Table 1 lists the change in volume per atom and distance to the site's neighbours of 9 point defects in crystals that contain titanium, calculated at the PET-OMAD-S level with UPET.

```
crystal   crystal structure                      defect  change in volume (%)  mean distance to neighbours (Å)
Ti2O3                  R-3c                    6.25% Sn                   2.4                            2.296
Ti5Al2C3               R-3m                     16.7% B                   1.2                            2.195
Ti2GeC             P6_3/mmc                      25% Al                   1.2                            2.956
TiTaSi2               P-6m2                    11.1% Zr                   1.2                            2.838
TiVMo2N4              P-3m1                       25% O                   0.9                            2.189
Ti2CN                  R-3m                     14.3% O                   0.2                            2.183
Ti3InC                Pm-3m                      25% Mg                   0.1                            2.961
ZrTi3Si4                 Pm  Hf-doped, cell of 32 atoms                  −0.2                            2.688
HfTiN2                 C2/m                       25% W                  −1.9                            2.191
```

Ti3InC with 25% Mg shows the largest distance to the site's neighbours in the set, 2.961 Å, and Ti2CN with 14.3% O the smallest, 2.183 Å. The change in volume per atom and the distance to the site's neighbours do not appear to be related in any systematic way here.